Listed are 13 crystals of three elements with their density and mean nearest-neighbour distance, as calculated in the unnamed code with r2SCAN+D4.

```
crystal            density (g/cm³)  mean nearest-neighbour distance (Å)
AlAgSe2 (I-42d)               5.00                               2.4546
Cs3SF (Pm-3m)                 4.19                               3.0470
AlB2N3 (P-6m2)                2.27                               1.5847
In6As5N (P31m)                5.83                               2.4339
Mg5CdSe6 (P3m1)               3.70                               2.5752
Cd2SeS (P4/mmm)               6.52                               2.7719
Th2CeO6 (Immm)                9.12                               2.3801
Bi4Se5S (Pm)                  7.27                               2.8541
CuAgBr2 (P-4m2)               5.34                               2.5042
ThSiO4 (I4_1/amd)             6.69                               1.7576
Bi4Se3S3 (P2/m)               6.96                               2.8037
KBeN (Cmce)                   2.57                               2.0470
Zn5CdSe6 (P3m1)               5.39                               2.4588
```

The data gave no sign of a clear link between density and mean nearest-neighbour distance. Of the crystals listed, Cs3SF had the largest mean nearest-neighbour distance, 3.0470 Å, and AlB2N3 the smallest mean nearest-neighbour distance, 1.5847 Å.